Calculated formation energy and density of states near the Fermi level for 12 crystals that contain iridium. Method: r2SCAN. Code: GPAW.

```
crystal            formation energy (eV/atom)  DOS within 0.2 eV of the Fermi level (states/eV per atom)
SrIr2PbO6 (P-6m2)                     −1.2710                                                      0.456
Al2Ir (I4/mmm)                        −0.7584                                                      0.310
TaNbIr6 (P-6m2)                       −0.6973                                                      0.352
NbIr6W (P-6m2)                        −0.5246                                                      0.438
Ta5NbPtIr (Pmm2)                      −0.4833                                                      0.701
NiIr2Si6 (I4/mmm)                     −0.4767                                                      0.252
Ni2Ir2SiGe3 (Pm)                      −0.3978                                                      0.228
Al3Cu3Ir2 (P3m1)                      −0.3977                                                      0.313
PdIrGe (P4/nmm)                       −0.2711                                                      0.620
GaNiIrBi (Pmn2_1)                     −0.0976                                                      0.488
Ir3Pb2Se2 (R-3m)                      −0.0968                                                      0.281
Cu7Ir (P-6m2)                          0.2661                                                      0.407
```

Ta5NbPtIr has the highest density of states near the Fermi level in the table, 0.701 states/eV per atom. Ni2Ir2SiGe3 has the lowest, 0.228 states/eV per atom. In this table, density of states near the Fermi level does not track formation energy in any visible way. Ta5NbPtIr and NiIr2Si6 have nearly the same formation energy (−0.4833 eV/atom and −0.4767 eV/atom). Their densities of states near the Fermi level differ clearly: 0.701 states/eV per atom and 0.252 states/eV per atom.